We used GPAW with PBE to calculate the maximum atomic spin moment, degree of spin polarisation near the Fermi level and formation energy of 13 crystals that contain palladium. The table shows what came out.

| crystal | structure | max. spin moment of an atom (μB) | degree of spin polarisation (%) | formation energy (eV/atom) |
|---|---|---|---|---|
| Fe5Co2Ni2Pd | P4/mmm | 2.9 | 73.53 | 0.02 |
| NiPd | P4/mmm | 0.8 | 77.12 | 0.04 |
| MnNi2Pd | P4mm | 3.6 | 62.99 | 0.01 |
| Ni3Pd2 | C2/m | 0.8 | 80.08 | 0.04 |
| Co2Pd | CdI2 type | 1.8 | 61.60 | 0.07 |
| Fe2Co7Pd | P3m1 | 2.5 | 64.54 | 0.08 |
| Co2NiPd | Pmm2 | 1.9 | 72.12 | 0.06 |
| MnPd3 | I4/mmm | 3.9 | 3.36 | −0.20 |
| Mn2PdRh | P4/mmm | 3.7 | 44.49 | −0.15 |
| MnCoPdPt | Pmmm | 3.5 | 32.51 | −0.13 |
| Fe2PdRh | P4/mmm | 2.9 | 30.37 | −0.03 |
| CoNiPd | I4mm | 1.9 | 67.81 | 0.03 |
| Mn3NiPdPt | Pmm2 | 3.8 | 36.82 | −0.14 |

Most of the time, the crystals whose maximum atomic spin moment is larger are the ones whose formation energy is lower. One case that goes against this is Fe2Co7Pd compared with NiPd. With a maximum atomic spin moment of 2.5 μB against 0.8 μB, Fe2Co7Pd has the larger maximum atomic spin moment, but its formation energy of 0.08 eV/atom is higher than the 0.04 eV/atom of NiPd.

The highest formation energy we found belongs to Fe2Co7Pd, at 0.08 eV/atom. The lowest belongs to MnPd3, at −0.20 eV/atom. We split the table into the 5 crystals that contain manganese and the others. The mean formation energy is −0.12 eV/atom for the first group and 0.04 eV/atom for the second.